## Properties of crystals of three elements: band gaps

The table lists the band gaps of 6 crystals of three elements, as calculated with HSE06 in VASP. Before these calculations, the structures were relaxed with PBE+D3(BJ). The mean atomic mass is derived from the chemical formula rather than from the calculations.

```
crystal   structure  band gap (eV)  mean atomic mass (u)
Zn3CdSe4      I-42m            2.1                  78.1
AgIO4         I-42m            1.7                  49.8
Ga3InTe4       P3m1            0.8                 104.3
PtSnTe4        P2/m            0.0                 137.4
ZrTiCl8          P2            3.7                  42.3
Al2SeS          R3m            2.0                  41.2
```

Of the listed crystals, ZrTiCl8 has the largest band gap, at 3.7 eV, and PtSnTe4 the smallest, at 0.0 eV. In general, the mean atomic mass is lower where the band gap is larger. Not all crystals follow this pattern. For Zn3CdSe4, the band gap is 2.1 eV and thus larger than the 1.7 eV of AgIO4, while the mean atomic mass of Zn3CdSe4 (78.1 u) is higher than that of AgIO4 (49.8 u).